## Lattice parameter a, longitudinal speed of sound and shear modulus of crystals with the rock-salt structure

Calculations with CHGNet 0.3.0 in the chgnet package gave lattice parameter a, longitudinal speed of sound and shear modulus for 10 crystals with the rock-salt structure. The results are listed below.

| crystal | a (Å) | longitudinal speed of sound (km/s) | shear modulus (GPa) |
|---|---|---|---|
| PbTe | 6.575 | 2.278 | 4 |
| LaS | 5.877 | 4.351 | 19 |
| ZnS | 5.115 | 5.141 | 30 |
| NaH | 4.826 | 5.809 | 11 |
| HfC | 4.650 | 5.327 | 90 |
| ZrN | 4.615 | 6.319 | 48 |
| HfN | 4.532 | 4.738 | 45 |
| TiC | 4.333 | 9.181 | 103 |
| TiN | 4.248 | 8.080 | 74 |
| CrN | 4.159 | 6.036 | 45 |

TiC has the highest shear modulus in the table, 103 GPa. The lowest shear modulus belongs to PbTe, with 4 GPa. A higher shear modulus mostly goes with a higher longitudinal speed of sound. HfN and NaH break the trend. The shear modulus is higher for HfN (45 GPa) than for NaH (11 GPa). The longitudinal speed of sound is lower for HfN (4.738 km/s) than for NaH (5.809 km/s).